## The density and formation energy of crystals of space group Imm2

The table summarizes r2SCAN results from VASP for the density and formation energy of 7 crystals of space group Imm2.

| crystal | density (g/cm³) | formation energy (eV/atom) |
|---|---|---|
| ZnHg2Te3 | 7.12 | −0.31 |
| GaIn4Sb5 | 5.57 | −0.23 |
| Si7Ge3Sn4 | 4.31 | 0.12 |
| Bi3N5 | 9.62 | 1.28 |
| SrLaBi | 6.57 | −0.82 |
| Zn2Hg3Te5 | 6.99 | −0.33 |
| SrCaTa2O6 | 7.61 | −3.11 |

Within this table, the formation energy and the density show no clear relation to each other. Among these crystals, Bi3N5 has the highest density at 9.62 g/cm³, while Si7Ge3Sn4 has the lowest at 4.31 g/cm³.